Worked example: band gap, density and mean nearest-neighbour distance of crystals of space group P2_1/c that contain oxygen

The table below lists the calculated band gap, density and mean nearest-neighbour distance of 14 crystals of space group P2_1/c that contain oxygen, obtained with PBEsol in VASP. Unlike the other columns, the mean atomic mass comes from the chemical formula, not from the calculations.

| crystal | band gap (eV) | mean atomic mass (u) | density (g/cm³) | mean nearest-neighbour distance (Å) |
|---|---|---|---|---|
| Cs3AlO3 | 2.533 | 67.7 | 4.86 | 2.243 |
| Ag3O4 | 0.000 | 55.4 | 7.14 | 2.027 |
| HgPdO2 | 0.822 | 84.8 | 9.72 | 2.017 |
| SrSc2ZrO6 | 3.032 | 36.5 | 4.18 | 2.015 |
| TiNbO4 | 0.000 | 34.1 | 5.12 | 1.987 |
| ZrTiO4 | 2.152 | 33.8 | 4.89 | 1.970 |
| IrWO4 | 0.000 | 73.3 | 10.99 | 1.964 |
| WMoO6 | 0.302 | 47.0 | 5.88 | 1.897 |
| MgVBiO5 | 3.038 | 45.5 | 5.45 | 1.853 |
| Na2Be2O3 | 4.291 | 16.0 | 2.95 | 1.803 |
| AgBO2 | 1.059 | 37.7 | 5.53 | 1.592 |
| SiP2O7 | 5.212 | 20.2 | 3.54 | 1.548 |
| Zn3N2O8 | 2.967 | 27.1 | 4.57 | 1.521 |
| LiCO2 | 3.263 | 12.7 | 2.27 | 1.448 |

If the rows are compared pairwise, the one with the larger band gap usually has the lower density. Against the tendency, HgPdO2 combines a larger band gap than TiNbO4 (0.822 eV against 0.000 eV) with a density that is higher (9.72 g/cm³ against 5.12 g/cm³).